The elastic constant C12, elastic constant C11, Debye temperature and electron mean free path at 300 K of 10 crystals that contain nitrogen are collected here. Each value is the result of a calculation with PBEsol in the unnamed plane-wave code.

| crystal | C12 (GPa) | C11 (GPa) | elastic Debye temperature (K) | electron mean free path at 300 K (nm) |
|---|---|---|---|---|
| Ta2N (P-31m) | 186.5 | 500.73 | 442.5 | 6.4 |
| TiMo2N (P4/nmm) | 126.2 | 449.27 | 555.0 | 5.7 |
| TiNbCN (I4_1md) | 128.3 | 678.00 | 833.2 | 4.5 |
| Ta3W2N5 (P-6m2) | 196.4 | 661.83 | 542.9 | 2.3 |
| Zr2TiTaN4 (P4/mmm) | 133.7 | 623.82 | 651.2 | 2.7 |
| TaWMoN3 (P3m1) | 186.4 | 656.89 | 565.2 | 1.8 |
| ZrHfTi2N4 (P4/mmm) | 211.3 | 515.33 | 703.4 | 3.5 |
| Zn2InN (R-3m) | 71.0 | 164.91 | 310.9 | 5.6 |
| Ti2SiN (R3m) | 108.4 | 328.71 | 736.2 | 13.2 |
| Nb2AlN (P6_3/mmc) | 136.4 | 331.06 | 574.4 | 7.4 |

Among these crystals, Ti2SiN has the longest electron mean free path at 300 K (13.2 nm) and TaWMoN3 the shortest electron mean free path at 300 K (1.8 nm). As a rule here, the elastic constant C11 is lower in crystals whose electron mean free path at 300 K is longer. Compare Ta2N with Zn2InN. With 6.4 nm against 5.6 nm, Ta2N has the longer electron mean free path at 300 K. Its elastic constant C11, however, is higher, at 500.73 GPa against 164.91 GPa. These results say nothing about whether each crystal can actually be made. Some are known only from calculations.